Comparing crystals of space group P2_1 by band gaps

In this example, the unnamed code and r2SCAN were used to calculate the band gaps for 8 crystals of space group P2_1, and the results are collected in the table below. Before these calculations, the crystal structures had been relaxed with PBEsol. Only the mean atomic mass is not calculated here. It is simply derived from the formula of each crystal.

```
crystal    mean atomic mass (u)  band gap (eV)
ScNbO4                    33.64           3.13
YNbO4                     40.97           3.04
LaNbO4                    49.30           3.77
LuNbO4                    55.31           3.08
PdRuSi2                   65.91           0.00
Ni2BiAsP2                 77.21           0.00
PdRuGe2                   88.19           0.00
Pd2TeSe3                  96.23           0.00
```

Consider the series ScNbO4 3.13 eV, YNbO4 3.04 eV, LaNbO4 3.77 eV. From one crystal to the next, a single element is replaced by the one below it in the same group, yet the band gap follows no single direction. Next, compare mean atomic mass and band gap. In this table, a higher mean atomic mass usually goes along with a smaller band gap. Looking closely, LaNbO4 and ScNbO4 do not fit the pattern. The mean atomic mass is 49.30 u for LaNbO4 and 33.64 u for ScNbO4, while the band gap is 3.77 eV for LaNbO4 and 3.13 eV for ScNbO4, so the band gap of LaNbO4 is larger. Here is another way to group the data. Taking only the 4 crystals that contain niobium, the mean band gap is 3.25 eV. All the others give 0.00 eV.